Calculations with MACE-MPA-0, run in MACE 0.3.16, provide the mean nearest-neighbour distance and density of the 16 crystals of space group Fmmm listed below. The mean atomic mass is obtained from the formula, not from the computational results.

| crystal | mean nearest-neighbour distance (Å) | density (g/cm³) | mean atomic mass (u) |
|---|---|---|---|
| TaSbN2O | 2.07 | 8.70 | 69.3 |
| Y2Sc4AlInN8 | 2.23 | 5.22 | 38.2 |
| Sc3InN4 | 2.25 | 5.39 | 38.2 |
| Fe2Co | 2.46 | 8.07 | 56.9 |
| Fe2Co3Ni3 | 2.50 | 8.58 | 58.1 |
| VMo2Si6 | 2.59 | 5.70 | 45.7 |
| FeNi8Pt7 | 2.60 | 14.85 | 118.2 |
| Sr3CaAs2H2 | 2.66 | 3.75 | 56.8 |
| Al2TeSe | 2.66 | 4.07 | 65.1 |
| VW2 | 2.67 | 15.03 | 139.5 |
| VMo4 | 2.67 | 9.44 | 86.9 |
| ReW2 | 2.71 | 19.48 | 184.6 |
| TaMo2 | 2.72 | 12.51 | 124.3 |
| W2Mo | 2.74 | 16.13 | 154.5 |
| Nb3W2 | 2.77 | 12.38 | 129.3 |
| CaBiI | 3.12 | 5.80 | 125.3 |

A higher mean atomic mass is usually accompanied by a larger mean nearest-neighbour distance in this table. Not every crystal fits. TaSbN2O has a higher mean atomic mass than VMo2Si6 (69.3 u against 45.7 u), but a smaller mean nearest-neighbour distance (2.07 Å against 2.59 Å). The mean nearest-neighbour distance ranges from 2.07 Å for TaSbN2O to 3.12 Å for CaBiI.